Each of the 9 films that contain oxygen in this table has its mean nearest-neighbour distance, net spin moment per atom, ionisation energy and electron affinity from an r2SCAN calculation run in the unnamed code.

| crystal | crystal structure | film | mean nearest-neighbour distance (Å) | net moment per atom (μB) | ionisation energy (eV) | electron affinity (eV) |
|---|---|---|---|---|---|---|
| V2Mn2O7(010) | C2/m | 12.8 Å | 1.7759 | 0.91 | 5.21 | 4.545 |
| CoAs2O6(11-20) | P-31m | 9.6 Å | 1.8090 | 0.33 | 6.74 | 5.441 |
| NiMoO4(110) | Cmcm | 14.1 Å | 1.7945 | 0.33 | 5.30 | 4.132 |
| SrCoGe2O6(001) | C2/c | 5.3 Å | 1.8243 | 0.30 | 5.13 | 3.634 |
| La2MgMnO6(11-20) | R-3 | 11.0 Å | 1.9867 | 0.30 | 6.04 | 4.127 |
| Ba3IrO6(010) | C2/m | 12.0 Å | 2.1403 | 0.30 | 3.90 | 3.415 |
| Nb2Cu3O8(001) | P-1 | 5.8 Å | 1.8503 | 0.23 | 6.61 | 6.113 |
| MgVO3(010) | Cmcm | 10.1 Å | 1.8155 | 0.20 | 5.22 | 3.631 |
| NbNiO4(001) | P2/c | 5.0 Å | 1.8525 | 0.17 | 7.04 | 6.466 |

Crystals with a higher ionisation energy tend to have a larger electron affinity as well. One pair that goes against it is La2MgMnO6(11-20) and V2Mn2O7(010). Although La2MgMnO6(11-20) has the higher ionisation energy, 6.04 eV compared with 5.21 eV, its electron affinity of 4.127 eV is smaller than the 4.545 eV of V2Mn2O7(010). Ba3IrO6(010) has the smallest electron affinity in the set, 3.415 eV, while that of NbNiO4(001) is the largest, at 6.466 eV.